Calculations with HSE06 in the unnamed code gave the band gap, density and mean nearest-neighbour distance of 9 crystals that contain lithium, which are collected in the table below. The column of mean atomic mass followed from the formula alone and was not part of the calculated results.

| crystal | band gap (eV) | density (g/cm³) | mean nearest-neighbour distance (Å) | mean atomic mass (u) |
|---|---|---|---|---|
| LiIr2Si (Heusler) | 0.00 | 14.7 | 2.4891 | 105 |
| BaCaLi2Bi2 (P-3m1) | 0.69 | 5.8 | 3.0601 | 102 |
| Li2HgSiSe4 (Aem2) | 2.68 | 4.7 | 2.3829 | 70 |
| LiNi8 (I4/mmm) | 0.00 | 8.0 | 2.4672 | 53 |
| LiTaO3 (R3c) | 5.41 | 7.5 | 1.9356 | 47 |
| LiNb2AgO6 (R3) | 3.81 | 5.6 | 1.9445 | 40 |
| K7LiO4 (P-43m) | 3.14 | 2.3 | 2.6660 | 29 |
| Li3AlGa2O6 (P-31m) | 6.44 | 4.5 | 1.9944 | 24 |
| Li2SeC2SN2 (Pm) | 5.30 | 1.7 | 1.4937 | 22 |

The largest mean nearest-neighbour distance in the table was that of BaCaLi2Bi2 (3.0601 Å), and the smallest was that of Li2SeC2SN2 (1.4937 Å). The mean nearest-neighbour distance and the band gap generally moved in opposite directions: a larger mean nearest-neighbour distance mostly went with a smaller band gap. This tendency did not hold for K7LiO4 and LiNi8. Although K7LiO4 had the larger mean nearest-neighbour distance (2.6660 Å against 2.4672 Å), its band gap of 3.14 eV was larger than the 0.00 eV of LiNi8.